# Computed minimum optical phonon frequency and Fermi velocity for crystals that contain sulfur

The table lists the minimum optical phonon frequency and Fermi velocity of 13 crystals that contain sulfur. All values were calculated with LDA in SIESTA 5.4.2.

| crystal | structure | min. optical phonon at Γ (cm⁻¹) | mean Fermi velocity (×10⁵ m/s) |
|---|---|---|---|
| FeS | P4/nmm | 258 | 3.161 |
| HfSnSO | P3m1 | −39 | 3.597 |
| LiSbS2 | Pmmm | −83 | 4.760 |
| CuS | NiAs type | 98 | 4.934 |
| NbS2 | CdI2 type | 235 | 4.935 |
| CuPbS2 | P4/mmm | −122 | 5.364 |
| HgSnS2 | R-3m | 81 | 5.699 |
| CaCuSO | Pmmm | −163 | 5.797 |
| CuPbTeS | R3m | 24 | 6.548 |
| Pt2TeS | R3m | 107 | 6.576 |
| CuS | P4_2/mmc | 125 | 6.617 |
| SnS | WC type | −85 | 7.141 |
| Ga2TeS | R-3m | 90 | 8.793 |

Sort the crystals by Fermi velocity. The minimum optical phonon frequency then follows no clear trend. Ga2TeS has the highest Fermi velocity, with 8.793 ×10⁵ m/s. FeS has the lowest, with 3.161 ×10⁵ m/s.

Check the phonon table for negative frequencies. Each one stands for an imaginary frequency. Their presence means that this form of the structure is not stable.